### Mean nearest-neighbour distance, minimum optical phonon frequency and elastic constant C11 of crystals of space group P-6m2 from calculation

Below are 8 crystals of space group P-6m2. For each one, SIESTA calculations at the PW91 level give the mean nearest-neighbour distance, minimum optical phonon frequency and elastic constant C11 shown.

| crystal | mean nearest-neighbour distance (Å) | min. optical phonon at Γ (cm⁻¹) | C11 (GPa) |
|---|---|---|---|
| Na3BrCl2 | 2.8873 | 19.0 | 39 |
| KHfPBr2 | 2.7420 | 54.0 | 58 |
| ZnCdAsCl | 2.6869 | -62.5 | 47 |
| MgCdAsCl | 2.6827 | 19.9 | 61 |
| TaInO2 | 2.2108 | 36.0 | 277 |
| Ge2SnC | 2.2032 | 44.5 | 144 |
| NbMoN2 | 2.1928 | 155.9 | 564 |
| ScV2BrN2 | 2.1176 | 51.4 | 265 |

The elastic constant C11 ranges from 39 GPa for Na3BrCl2 up to 564 GPa for NbMoN2. As the elastic constant C11 rises, the mean nearest-neighbour distance tends to fall. Compare KHfPBr2 and ZnCdAsCl: the elastic constant C11 is 58 GPa for KHfPBr2 and 47 GPa for ZnCdAsCl, while the mean nearest-neighbour distance is 2.7420 Å and 2.6869 Å. So KHfPBr2 has the higher elastic constant C11 but a larger mean nearest-neighbour distance. If you average the elastic constant C11 over the 3 crystals that contain chlorine, you get 49 GPa. For the remaining crystals you get 262 GPa. In this table, a negative frequency stands for an imaginary one. An imaginary frequency tells you that the structure is not stable in this form. Whether all of these crystals can be made is a question these calculations do not answer. Some exist only on paper.